Below are change in volume per atom, substitution energy and distance to the site's neighbours of 18 lead-doped crystals, all computed with r2SCAN in VASP 6.6.1.

| crystal | crystal structure | defect | change in volume (%) | substitution energy (eV) | mean distance to neighbours (Å) |
|---|---|---|---|---|---|
| Al5Mo | P6_322 | Pb-doped, cell of 36 atoms | 2.22 | 2.455 | 2.8739 |
| FeCo2Si | Heusler | Pb-doped, cell of 32 atoms | 3.65 | 3.567 | 2.5685 |
| In | I4/mmm | Pb-doped, cell of 27 atoms | 0.59 | 0.031 | 3.3742 |
| LiTaO3 | R3c | Pb-doped, cell of 40 atoms | 5.89 | 5.285 | 2.5129 |
| Y5Si3 | P6_3/mcm | Pb-doped, cell of 32 atoms | 1.53 | 0.337 | 3.2871 |
| ZrTi3N4 | Pm-3m | Pb-doped, cell of 32 atoms | 2.09 | 8.999 | 2.2374 |
| InPt7 | Fm-3m | Pb-doped, cell of 32 atoms | 0.80 | 1.382 | 2.8589 |
| In2Pt8As | P4/mmm | Pb-doped, cell of 44 atoms | 0.55 | 1.293 | 2.8911 |
| GaAgTe2 | I-42d | Pb-doped, cell of 32 atoms | 3.75 | 1.278 | 3.0965 |
| AlGa5As6 | P3m1 | Pb-doped, cell of 36 atoms | 2.70 | 1.789 | 2.7393 |
| TaNb2VN4 | Pmm2 | Pb-doped, cell of 32 atoms | 2.63 | 7.899 | 2.3718 |
| CsAl3 | I-4m2 | Pb-doped, cell of 24 atoms | 1.85 | −0.030 | 2.8085 |
| Lu3GaO6 | R-3 | Pb-doped, cell of 40 atoms | 3.82 | 4.697 | 2.2745 |
| CdPt3 | Cu3Au type | Pb-doped, cell of 32 atoms | 0.89 | 0.480 | 2.8696 |
| Al5Co2 | P6_3/mmc | Pb-doped, cell of 28 atoms | 3.79 | 3.693 | 2.6966 |
| GaBN2 | P3m1 | Pb-doped, cell of 48 atoms | 2.66 | 6.554 | 2.1556 |
| Ag2SiTe3 | Cmc2_1 | Pb-doped, cell of 36 atoms | 1.56 | 0.514 | 3.1587 |
| Al3GaSb3As | R3m | Pb-doped, cell of 32 atoms | 2.41 | 1.243 | 2.9042 |

The substitution energy is highest for Pb-doped ZrTi3N4, at 8.999 eV, and lowest for Pb-doped CsAl3, at −0.030 eV. A larger distance to the site's neighbours tends to go with a lower substitution energy. Pb-doped GaAgTe2 and Pb-doped CsAl3 break the pattern. The distance to the site's neighbours of Pb-doped GaAgTe2 is larger (3.0965 Å against 2.8085 Å), but its substitution energy is higher (1.278 eV against −0.030 eV).